**Calculated density of states near the Fermi level and formation energy for crystals of two elements**

Here are the density of states near the Fermi level and formation energy for 13 crystals of two elements. All values were calculated with PBEsol, using SIESTA 5.4.2.

<table>
<tr><th>crystal</th><th>structure</th><th>DOS within 0.2 eV of the Fermi level (states/eV per atom)</th><th>formation energy (eV/atom)</th></tr>
<tr><td>ZnSe</td><td>NiAs type</td><td>0.1</td><td>−0.434</td></tr>
<tr><td>Ge3C</td><td>P-3m1</td><td>0.1</td><td>0.556</td></tr>
<tr><td>TaW3</td><td>P4/mmm</td><td>0.4</td><td>−0.095</td></tr>
<tr><td>Mg4Pd</td><td>Ccce</td><td>0.4</td><td>−0.150</td></tr>
<tr><td>WN</td><td>NiAs type</td><td>0.4</td><td>−0.605</td></tr>
<tr><td>BaSb2</td><td>Cmmm</td><td>0.5</td><td>−0.703</td></tr>
<tr><td>ZrMo2</td><td>cubic Laves</td><td>0.6</td><td>−0.129</td></tr>
<tr><td>InPd3</td><td>Cu3Au type</td><td>0.8</td><td>−0.425</td></tr>
<tr><td>CoPd</td><td>WC type</td><td>1.0</td><td>0.106</td></tr>
<tr><td>Cu2Cl3</td><td>R-3c</td><td>1.2</td><td>−0.549</td></tr>
<tr><td>CoAg</td><td>WC type</td><td>1.2</td><td>0.489</td></tr>
<tr><td>LaY2</td><td>P-6m2</td><td>1.8</td><td>0.032</td></tr>
<tr><td>KS</td><td>P6_3/mmc</td><td>3.2</td><td>−0.341</td></tr>
</table>

Comparing the formation energy with the density of states near the Fermi level, there is no clear relation between them for this set of crystals. Ge3C has the highest formation energy in the table, 0.556 eV/atom, and BaSb2 the lowest, −0.703 eV/atom.